Data brief on crystals that contain germanium: effective hole mass and formation energy

The table holds calculated effective hole mass and formation energy for 11 crystals that contain germanium. All runs used optB88-vdW in SIESTA.

```json
[
  {"crystal": "Li2MoGeO6", "structure": "R-3", "hole mass (mₑ)": 2.075, "formation energy (eV/atom)": -2.1252},
  {"crystal": "GeSnO3", "structure": "Amm2", "hole mass (mₑ)": 2.250, "formation energy (eV/atom)": -1.4672},
  {"crystal": "GeSnO2", "structure": "Cmc2_1", "hole mass (mₑ)": 1.228, "formation energy (eV/atom)": -1.2869},
  {"crystal": "Mg2SiGeN4", "structure": "Pc", "hole mass (mₑ)": 1.596, "formation energy (eV/atom)": -1.1561},
  {"crystal": "Sc2Ge2Se5", "structure": "P-3m1", "hole mass (mₑ)": 0.510, "formation energy (eV/atom)": -1.1393},
  {"crystal": "Ba2SiGeN4", "structure": "I-4", "hole mass (mₑ)": 1.167, "formation energy (eV/atom)": -1.0968},
  {"crystal": "Sc4GeTe7", "structure": "P-3m1", "hole mass (mₑ)": 0.367, "formation energy (eV/atom)": -1.0811},
  {"crystal": "Mg2GeSnN4", "structure": "Pc", "hole mass (mₑ)": 0.489, "formation energy (eV/atom)": -0.7198},
  {"crystal": "Al2GeSe", "structure": "I-42d", "hole mass (mₑ)": 0.563, "formation energy (eV/atom)": -0.4879},
  {"crystal": "Ge2SeS", "structure": "Pmn2_1", "hole mass (mₑ)": 0.406, "formation energy (eV/atom)": -0.3887},
  {"crystal": "Ge7SnTe8", "structure": "Cm", "hole mass (mₑ)": 1.068, "formation energy (eV/atom)": -0.1341}
]
```

Ge7SnTe8 has the highest formation energy here (−0.1341 eV/atom), while Li2MoGeO6 has the lowest (−2.1252 eV/atom). The effective hole mass and the formation energy tend to move in opposite directions in this table. I note an exception in Ge7SnTe8 and Sc4GeTe7. The effective hole mass is 1.068 mₑ for Ge7SnTe8 and 0.367 mₑ for Sc4GeTe7, and the formation energy is −0.1341 eV/atom and −1.0811 eV/atom, so the formation energy of Ge7SnTe8 is higher.